Each of the 8 beryllium vacancies in this table comes with its maximum shift of a host atom, maximum atomic spin moment and gap between filled and empty levels, as calculated with PBE in VASP.

| crystal | crystal structure | defect | max. shift of a host atom (Å) | max. spin moment of an atom (μB) | gap between filled and empty levels (eV) |
|---|---|---|---|---|---|
| MgBe3O4 | Cm | Be vacancy (site 3 of 3), cell of 31 atoms | 0.32 | 0.47 | 0.63 |
| BeO | wurtzite | Be vacancy, +2.4% biaxial strain in the (0001) plane, cell of 35 atoms | 0.22 | 0.33 | 0.00 |
| CsBe2BO3F2 | R32 | Be vacancy, cell of 35 atoms | 0.38 | 0.32 | 0.07 |
| RbBe2BO3F2 | R32 | Be vacancy, cell of 35 atoms | 0.37 | 0.32 | 0.06 |
| KBe2BO3F2 | R32 | Be vacancy, cell of 35 atoms | 0.40 | 0.31 | 0.03 |
| ZnBe3O4 | Amm2 | Be vacancy (site 2 of 2), cell of 31 atoms | 0.35 | 0.28 | 0.00 |
| BeSO4 | I-4 | Be vacancy, cell of 29 atoms | 0.33 | 0.28 | 0.26 |
| Be4TeO7 | F-43m | Be vacancy, cell of 47 atoms | 0.16 | 0.24 | 0.00 |

In this table, maximum shift of a host atom and gap between filled and empty levels show no clear connection.